## Films with (11-20) faces: computed ionisation energy and band gap

Each row is one of 11 films with (11-20) faces. The columns hold the ionisation energy and band gap. We calculated them in VASP 6.6.1 with HSE06.

\begin{tabular}{lrrrr}
\hline
crystal & crystal structure & film & ionisation energy (eV) & band gap (eV) \\
\hline
SrTa2O6(11-20) & P-31m & 10.6 Å & 8.69 & 5.8 \\
ZnAlAsSe(11-20) & R3m & 6.0 Å & 6.00 & 1.8 \\
MgTiO3(11-20) & R3c & 5.1 Å & 7.70 & 5.0 \\
GaSiO3(11-20) & P-31m & 9.4 Å & 8.19 & 4.8 \\
Mg3N2(11-20) & R-3c & 8.1 Å & 3.28 & 1.3 \\
BaAgP(11-20) & P6\_3/mmc & 11.1 Å & 3.64 & 0.8 \\
CsIBr2(11-20) & R-3m & 16.1 Å & 6.62 & 3.0 \\
MgSnPbSe3(11-20) & P3m1 & 4.1 Å & 5.50 & 2.6 \\
Zn2BeTeSe2(11-20) & P3m1 & 9.9 Å & 6.12 & 2.9 \\
In4AsP3(11-20) & P3m1 & 10.5 Å & 5.62 & 1.9 \\
CaCu2S2(11-20) & P-3m1 & 15.4 Å & 4.65 & 2.3 \\
\hline
\end{tabular}

In most cases a higher ionisation energy goes with a larger band gap. Compare ZnAlAsSe(11-20) with MgSnPbSe3(11-20). The ionisation energy is 6.00 eV for ZnAlAsSe(11-20) and 5.50 eV for MgSnPbSe3(11-20). By the tendency, you would expect the opposite of what we find: the band gap of ZnAlAsSe(11-20) is smaller, 1.8 eV against 2.6 eV. Of all crystals here, SrTa2O6(11-20) has the highest ionisation energy: 8.69 eV. Mg3N2(11-20) has the lowest ionisation energy: 3.28 eV. Among the crystals that contain oxygen, 3 in all, the mean ionisation energy is 8.19 eV. Among the others it is 5.18 eV.